**Crystals with the cubic perovskite structure that contain hydrogen: lattice parameter a and density**

The following table gives lattice parameter a and density for 11 crystals with the cubic perovskite structure that contain hydrogen, as calculated by VASP at the PBE level.

\begin{tabular}{lrr}
\hline
crystal & a (Å) & density (g/cm³) \\
\hline
BeHF3 & 3.44 & 2.7 \\
NaCuH3 & 3.51 & 3.5 \\
BeGaH3 & 3.64 & 2.8 \\
CsBH3 & 3.79 & 4.5 \\
BaTiH3 & 4.12 & 4.5 \\
CuBiH3 & 4.17 & 6.3 \\
TlSnH3 & 4.22 & 7.2 \\
SmBiH3 & 4.30 & 7.6 \\
PbBiH3 & 4.35 & 8.5 \\
PtHBr3 & 4.58 & 7.5 \\
HfHCl3 & 4.92 & 4.0 \\
\hline
\end{tabular}

A higher density mostly goes with a larger lattice parameter a. TlSnH3 departs from the tendency relative to HfHCl3: density 7.2 g/cm³ against 4.0 g/cm³, lattice parameter a 4.22 Å against 4.92 Å. Its lattice parameter a is thus smaller although its density is higher. The 3 crystals that contain bismuth have a mean density of 7.5 g/cm³. For the others, the mean is 4.6 g/cm³.

With PBE, calculated volumes are typically a little too large and densities a little too small.